### Band gap and birefringence calculated for crystals that contain oxygen

The table below lists the band gap and birefringence of 11 crystals that contain oxygen. All values were calculated with r2SCAN+D3(BJ) in the unnamed code.

```
crystal,structure,band gap (eV),"birefringence, extraordinary less ordinary index"
CaCdC2O6,R-3,4.32,-0.201
GeO2,rutile,2.60,0.081
ZrSnO4,I4_1/a,4.01,-0.084
La2O3,P-3m1,4.23,-0.026
TiO2,I4_1/amd,2.52,-0.093
HfSiO4,I4_1/amd,6.03,0.051
Sr2SiO4,I4/mmm,4.71,-0.011
CaMgC2O6,R-3,5.89,-0.173
Ca2SiO4,I4/mmm,4.90,0.007
ZrO2,P4_2/nmc,4.61,-0.124
MgO,rock salt,5.84,0.000
```

The band gap does not follow the birefringence in any clear way for the crystals listed here.